Using the unnamed code with PBEsol, we calculated the electron affinity, mean nearest-neighbour distance, band gap and ionisation energy of 10 films that contain titanium. The results are tabulated here.

```
crystal             crystal structure                    film  electron affinity (eV)  mean nearest-neighbour distance (Å)  band gap (eV)  ionisation energy (eV)
TiO2(100)                        Pbcn                  11.3 Å                     5.3                                1.844            2.5                     7.8
ZrTiO4(100)                    Pmn2_1                   3.9 Å                     3.4                                1.834            4.2                     7.6
HfTiO4(010)                        Pc                   9.9 Å                     4.2                                1.879            3.1                     7.3
MgTiO3(11-20)                     R3c                  10.1 Å                     4.1                                1.876            2.9                     7.0
Ti2SeO3(001)                        –  9 Å, Se at the surface                     5.0                                1.913            1.6                     6.7
Cs2TiBr3Cl3(11-20)                R3m                   3.7 Å                     4.5                                2.630            2.0                     6.5
Sr2ZrTiO6(100)                   I4/m                   8.4 Å                     3.1                                2.039            3.0                     6.1
HfTiSe4(010)                       Pc                  19.4 Å                     5.4                                2.562            0.3                     5.7
BaTiS4(110)                      C2/c                  12.7 Å                     3.5                                2.305            1.3                     4.8
TiWO4(100)                       Imm2                   4.0 Å                     4.1                                1.853            0.4                     4.5
```

Band gaps range from 0.3 eV for HfTiSe4(010) to 4.2 eV for ZrTiO4(100). In general, ionisation energy and band gap rise together in this set. This does not hold for TiO2(100) and HfTiO4(010): TiO2(100) has the higher ionisation energy (7.8 eV against 7.3 eV), but its band gap is smaller (2.5 eV against 3.1 eV). Likewise, Ti2SeO3(001) shows a higher ionisation energy than Sr2ZrTiO6(100) (6.7 eV versus 6.1 eV), while its band gap (1.6 eV) is smaller than that of Sr2ZrTiO6(100) (3.0 eV).